### Crystals of space group P2_1 compared by maximum atomic spin moment and lattice parameter a

For 7 crystals of space group P2_1 the table gives maximum atomic spin moment and lattice parameter a. The numbers were calculated with PBE, run in VASP.

```
crystal	max. spin moment of an atom (μB)	a (Å)
CoGe3As3	0.00	6.36
Ni2Bi3Sb	0.00	6.51
MnCoSi11Ge	0.00	6.43
Cr3Ni3B2	1.58	4.44
FePtGe2	1.72	4.79
Fe3Ni3B2	2.29	4.41
Fe2BSb	2.32	4.08
```

Averaged over the 3 crystals that contain iron, the maximum atomic spin moment is 2.11 μB, against 0.40 μB for the rest. Crystals with a larger lattice parameter a tend to have a smaller maximum atomic spin moment, though not in every case. Take FePtGe2 and Cr3Ni3B2: the lattice parameter a is larger for FePtGe2 (4.79 Å against 4.44 Å), but the maximum atomic spin moment is larger (1.72 μB against 1.58 μB).